For each of the 8 point defects in crystals that contain oxygen below, the gap between filled and empty levels and maximum atomic spin moment were calculated with HSE06@PBE, using GPAW 26.7.0. Structural relaxation was carried out separately, with PBE, before these values were calculated.

| crystal | crystal structure | defect | gap between filled and empty levels (eV) | max. spin moment of an atom (μB) |
|---|---|---|---|---|
| RbClO3 | R3m | 25% Sr | 0.581 | 0.079 |
| SiGeN2O | Cm | 25% Bi | 1.126 | 0.186 |
| MgZnW2O8 | P2 | N-doped, cell of 24 atoms | 1.868 | 0.243 |
| AlInO3 | R32 | 4.17% N | 2.089 | 0.247 |
| YAlO3 | R3 | 8.33% P | 1.195 | 0.263 |
| Al2Ga2SnO8 | C2/m | 6.25% P | 1.923 | 0.301 |
| In2Si2O7 | C2/m | Si vacancy, cell of 32 atoms | 1.978 | 0.618 |
| Lu2TaNbSi4O16 | P-4m2 | Si vacancy (site 1 of 3), cell of 23 atoms | 2.561 | 0.632 |

The maximum atomic spin moment is largest for the Si vacancy in Lu2TaNbSi4O16, at 0.632 μB, and smallest for RbClO3 with 25% Sr, at 0.079 μB. As a rule, though not always, a larger maximum atomic spin moment comes with a larger gap between filled and empty levels. Al2Ga2SnO8 with 6.25% P does not follow this pattern: its maximum atomic spin moment is larger than that of AlInO3 with 4.17% N (0.301 μB against 0.247 μB), yet its gap between filled and empty levels is smaller (1.923 eV against 2.089 eV). Crystals that contain silicon, of which there are 3, have a mean maximum atomic spin moment of 0.479 μB. The rest average 0.227 μB.